## Comparing change in volume per atom, gap between filled and empty levels and distance to the site's neighbours across point defects in crystals that contain oxygen

The table gives calculated change in volume per atom, gap between filled and empty levels and distance to the site's neighbours for 17 point defects in crystals that contain oxygen. The calculations were done in the unnamed code at the r2SCAN level.

| crystal | crystal structure | defect | change in volume (%) | gap between filled and empty levels (eV) | mean distance to neighbours (Å) |
|---|---|---|---|---|---|
| Li2TaNbO6 | R3 | Zr-doped, cell of 40 atoms | 1.325 | 0.0 | 2.088 |
| Zn2SiO4 | I-42d | B-doped, cell of 42 atoms | -2.825 | 0.0 | 1.515 |
| SrTiO3 | cubic perovskite | Ce-doped, cell of 40 atoms | 5.319 | 2.3 | 2.126 |
| Mg2ZnCdO4 | P3m1 | P-doped, cell of 32 atoms | 3.285 | 0.0 | 2.311 |
| BaTiO3 | R3m | Y-doped, cell of 35 atoms | -3.092 | 0.0 | 2.752 |
| Ca3GeO | Pm-3m | As-doped, cell of 40 atoms | -0.395 | 0.0 | 3.352 |
| La2ScInO6 | P2_1/c | Zr-doped, cell of 40 atoms | 0.202 | 0.0 | 2.115 |
| BaWO4 | I4_1/a | Ca-doped, cell of 24 atoms | -5.656 | 5.0 | 2.601 |
| RbReO4 | I4_1/a | Tc-doped, cell of 48 atoms | -0.062 | 4.1 | 1.715 |
| Y2O3 | Ia-3 | Au-doped, cell of 40 atoms | -0.457 | 1.2 | 2.272 |
| GdBi2ClO4 | P4/mmm | 12.5% Sn, −3% biaxial strain in the (001) plane | -0.572 | 0.9 | 2.085 |
| WO3 | P4/ncc | 25% Er | 9.368 | 0.0 | 2.114 |
| CdSbO3 | R3 | In-doped, cell of 40 atoms | 0.143 | 0.0 | 2.183 |
| SrSnO3 | Pnma | Zr-doped, cell of 40 atoms | 0.637 | 3.1 | 2.082 |
| ZrO2 | P2_1/c | Ce-doped, cell of 24 atoms | 3.016 | 2.3 | 2.275 |
| Cu2O | Pn-3m | Rh-doped, cell of 24 atoms | 0.487 | 0.3 | 2.044 |
| MgZn2O3 | P3m1 | Ag-doped, cell of 48 atoms | 1.209 | 0.0 | 2.197 |

WO3 with 25% Er comes out with the largest change in volume per atom in the table, 9.368 %, while Ca-doped BaWO4 has the smallest, -5.656 %. The gap between filled and empty levels and the change in volume per atom do not seem to be connected in any clear way here.